## Films with (110) faces, calculated mean nearest-neighbour distance and surface energy

This table holds calculated values of the mean nearest-neighbour distance and surface energy for 12 films with (110) faces. All calculations used MACE-MPA-0 and were run in MACE 0.3.16.

```
crystal         crystal structure    film  mean nearest-neighbour distance (Å)  surface energy (J/m²)
Mn2AlCo(110)                F-43m   8.0 Å                                2.411                  2.022
Al2CoNi(110)               P4/mmm   6.0 Å                                2.434                  1.780
Al2CuRu(110)                 Cmme   6.4 Å                                2.529                  1.590
NiSi2(110)               fluorite   5.7 Å                                2.322                  1.211
CdO(110)                rock salt   8.3 Å                                2.330                  1.107
AuPd(110)               CsCl type   9.1 Å                                2.800                  1.079
LiSc2Pt(110)              Heusler   9.3 Å                                2.775                  1.044
ZnAlPd(110)          half-Heusler   8.3 Å                                2.524                  0.870
Ga2Ni3Sb2(110)               C2/m   3.6 Å                                2.378                  0.705
GaAs(110)             zinc blende  18.3 Å                                2.473                  0.569
NiCuSe2S2(110)               P2/m  11.6 Å                                2.292                  0.204
RbKIBr(110)                P4/mmm  13.8 Å                                3.503                  0.093
```

For these crystals, knowing the surface energy tells you little about the mean nearest-neighbour distance. The mean nearest-neighbour distance ranges from 2.292 Å for NiCuSe2S2(110) to 3.503 Å for RbKIBr(110).